Change in volume per atom and distance to the site's neighbours of point defects in crystals that contain tin

We ran PBEsol calculations in the unnamed plane-wave code for 11 point defects in crystals that contain tin, and the table gives their change in volume per atom and distance to the site's neighbours.

```
crystal	crystal structure	defect	change in volume (%)	mean distance to neighbours (Å)
Ba3SnO	Pm-3m	Si-doped, cell of 35 atoms	-0.75	3.7643
ZnHgSn2Sb4	I-4	20% Tl	1.09	2.8780
Co2AuSn	Pmmm	25% In, +1% biaxial strain in the (100) plane	0.91	2.7422
Cu2ZnSnSe4	I-4	Na-doped, cell of 32 atoms	0.13	2.7216
SiSn5	P-3m1	In-doped, cell of 36 atoms	-0.14	2.7121
Si7Sn5	Cm	4.76% As	0.43	2.6756
Sn	diamond	P-doped, cell of 32 atoms	-1.14	2.6552
AuSn	NiAs type	4.17% Si	-1.16	2.6217
SiSn9	R3m	3.7% Al	-1.29	2.6203
SiGe6Sn5	P31m	P-doped, cell of 36 atoms	-0.19	2.5793
SnS2	Fd-3m	6.25% Cu	-1.52	2.3854
```

The change in volume per atom ranges from -1.52 % for SnS2 with 6.25% Cu up to 1.09 % for ZnHgSn2Sb4 with 20% Tl. Crystals with a larger distance to the site's neighbours mostly have a larger change in volume per atom as well. Compare Si-doped Ba3SnO with Si7Sn5 with 4.76% As. With 3.7643 Å, Si-doped Ba3SnO has a larger distance to the site's neighbours than Si7Sn5 with 4.76% As (2.6756 Å), and still its change in volume per atom of -0.75 % is smaller than that of Si7Sn5 with 4.76% As, which is 0.43 %. SiSn9 with 3.7% Al and P-doped SiGe6Sn5 have nearly the same distance to the site's neighbours (2.6203 Å and 2.5793 Å) but clearly different changes in volume per atom: -1.29 % and -0.19 %.